In the following table, 7 crystals of space group R-3m that contain fluorine are compared by their band gap and lattice parameter a, as calculated with LDA in SIESTA.

```
crystal  band gap (eV)  a (Å)
KYF4             7.257  3.909
RbYF4            7.055  3.936
NaBiF4           4.297  4.031
SrCdF4           4.131  3.900
NaTlF2           2.334  3.427
YAgF4            2.049  3.870
Cd2NF            0.000  3.417
```

In most cases, a crystal with a larger lattice parameter a than another also has the larger band gap of the two. Against this tendency, the band gap of NaBiF4 is smaller than that of KYF4, 4.297 eV as opposed to 7.257 eV, even though NaBiF4 has the larger lattice parameter a of the two (4.031 Å as opposed to 3.909 Å). Averaged over the 3 crystals that contain yttrium, the lattice parameter a is 3.905 Å. The remaining crystals give a mean of 3.694 Å. A similar lattice parameter a, 3.909 Å for KYF4 and 3.900 Å for SrCdF4, does not imply a similar band gap here, since the values are 7.257 eV and 4.131 eV. Values of the lattice parameter a extend from 4.031 Å in the case of NaBiF4 to 3.417 Å in the case of Cd2NF.